## Crystals that contain iridium, calculated density and volume per atom

For 8 crystals that contain iridium, density and volume per atom were calculated with MACE-MPA-0 using MACE. The results are tabulated below. Mean atomic masses are taken from the formulas, not from the calculations.

\begin{tabular}{lrrr}
\hline
crystal & density (g/cm³) & volume per atom (Å³) & mean atomic mass (u) \\
\hline
IrRu5 (R32) & 13.82 & 13.97 & 116.3 \\
NiIrGe2 (Pmc2\_1) & 11.13 & 14.78 & 99.0 \\
CoIrSi2 (Pmc2\_1) & 9.80 & 13.02 & 76.8 \\
NiIrSi2 (Pmc2\_1) & 9.58 & 13.30 & 76.8 \\
IrWO4 (I4\_1md) & 10.45 & 11.65 & 73.3 \\
Al3NiIrRu (P3m1) & 9.09 & 13.19 & 72.2 \\
Ti2PdIrSi4 (Pm) & 7.42 & 14.18 & 63.3 \\
Sr3Ir2O7 (I4/mmm) & 7.68 & 13.68 & 63.3 \\
\hline
\end{tabular}

In this set, the mean atomic mass does not follow the volume per atom in any clear way. Of the crystals listed, NiIrGe2 has the largest volume per atom (14.78 Å³) and IrWO4 the smallest volume per atom (11.65 Å³).